The table below lists the change in volume per atom and substitution energy of 15 arsenic-doped crystals, which I calculated with r2SCAN+rVV10 in the unnamed plane-wave code.

| crystal | crystal structure | defect | change in volume (%) | substitution energy (eV) |
|---|---|---|---|---|
| WMoTe4 | P-6m2 | As-doped, cell of 24 atoms | -2.051 | 0.6 |
| Mo2Te3S | P3m1 | As-doped, cell of 24 atoms | -1.542 | 0.3 |
| Sc2BiP | P6_3/mmc | As-doped, cell of 32 atoms | -1.351 | -1.2 |
| SnS2 | P6_3mc | As-doped, cell of 24 atoms | -1.130 | 1.9 |
| Ti2Te2C | I4/mmm | As-doped, cell of 25 atoms | -1.038 | 0.5 |
| Sn3Te4 | R-3m | As-doped, cell of 28 atoms | -0.792 | 0.8 |
| SbTe | P-3m1 | As-doped, cell of 48 atoms | -0.592 | 0.4 |
| MoSeS | P-6m2 | As-doped, cell of 24 atoms | -0.377 | 1.7 |
| NbMoS4 | Cm | As-doped, cell of 36 atoms | -0.096 | 2.1 |
| Si | Ia-3 | As-doped, cell of 64 atoms | 0.214 | 0.3 |
| Si2Ge | P-3m1 | As-doped, −1.2% biaxial strain in the (0001) plane, cell of 54 atoms | 0.280 | 0.5 |
| SiC | P6_3mc | As-doped, cell of 32 atoms | 0.912 | 3.7 |
| MgO | rock salt | As-doped, cell of 54 atoms | 2.274 | 9.0 |
| AlAgO2 | P6_3/mmc | As-doped, cell of 32 atoms | 3.565 | 7.6 |
| LiNbO2 | P6_3/mmc | As-doped, cell of 32 atoms | 8.386 | 7.5 |

Crystals with a higher substitution energy tend to have a larger change in volume per atom as well, although the trend is not without exceptions. The tendency does not hold for As-doped SnS2 and As-doped Si. The substitution energy of As-doped SnS2 is higher (1.9 eV, against 0.3 eV for As-doped Si). Its change in volume per atom is smaller (-1.130 %, against 0.214 %). The comparison of As-doped WMoTe4 with As-doped SbTe gives another exception. The substitution energy of As-doped WMoTe4, 0.6 eV, is higher than the 0.4 eV of As-doped SbTe, whereas the change in volume per atom of As-doped WMoTe4, -2.051 %, is smaller than the -0.592 % of As-doped SbTe. The substitution energy ranges from -1.2 eV for As-doped Sc2BiP to 9.0 eV for As-doped MgO. I treat all defects as neutral, and the reference for exchanged atoms is the pure elements.